For 10 crystals that contain nitrogen, the band gap and effective electron mass were calculated with r2SCAN using VASP, and the results are collected in the following table. The crystal structures were not relaxed with the method used for the properties but, in a preceding step, with LDA.

| crystal | band gap (eV) | electron mass (mₑ) |
|---|---|---|
| La2Sc2InN5 (C2/m) | 0.69 | 0.4 |
| HfSi4GeN8 (R3m) | 2.13 | 0.4 |
| Al3P3N8 (P-6) | 0.79 | 0.5 |
| Ta3Al3N8 (P-6) | 0.98 | 0.8 |
| Si3Ge3N8 (R3) | 3.79 | 0.4 |
| Ge5SnN8 (I-4) | 2.08 | 0.2 |
| Sc2AlIn3N6 (P31m) | 2.00 | 0.2 |
| YSc2AlN4 (Pmmm) | 0.58 | 0.3 |
| Si5PbN8 (Pm) | 2.01 | 0.6 |
| AlIn3B2N6 (P31m) | 1.27 | 0.2 |

Averaged over the 3 crystals that contain indium, the effective electron mass is 0.3 mₑ, compared with 0.5 mₑ for the others. The effective electron mass and the band gap do not appear to be related in any consistent way for these crystals.